Point defects in crystals that contain oxygen: change in volume per atom and maximum atomic spin moment

Below are change in volume per atom and maximum atomic spin moment of 10 point defects in crystals that contain oxygen. The values come from PBEsol calculations run in VASP.

| crystal | crystal structure | defect | change in volume (%) | max. spin moment of an atom (μB) |
|---|---|---|---|---|
| YAlO3 | R-3c | 25% Cd | 12.0 | 0.109 |
| ZrO2 | P4_2/nmc | Cl-doped, cell of 24 atoms | 7.6 | 0.321 |
| HfZn2O4 | spinel | N-doped, cell of 28 atoms | 0.1 | 0.344 |
| MgMnO3 | R-3 | Au-doped, cell of 40 atoms | 2.0 | 2.658 |
| MnWO4 | P2/c | Nb-doped, cell of 24 atoms | -1.7 | 4.155 |
| ZrSiO4 | I4_1/amd | Sb-doped, cell of 48 atoms | 0.6 | 0.310 |
| SnSiO4 | Cmmm | 12.5% N | 1.7 | 0.585 |
| CO2 | Ima2 | 4.17% P | 4.2 | 0.408 |
| VO2 | P4_2/mnm | 12.5% W | 3.0 | 1.258 |
| Li2TaSbO6 | R3 | Hf-doped, cell of 40 atoms | 1.1 | 0.075 |

Of all entries, YAlO3 with 25% Cd shows the largest change in volume per atom (12.0 %) and Nb-doped MnWO4 the smallest (-1.7 %). Within these crystals, change in volume per atom says little about maximum atomic spin moment.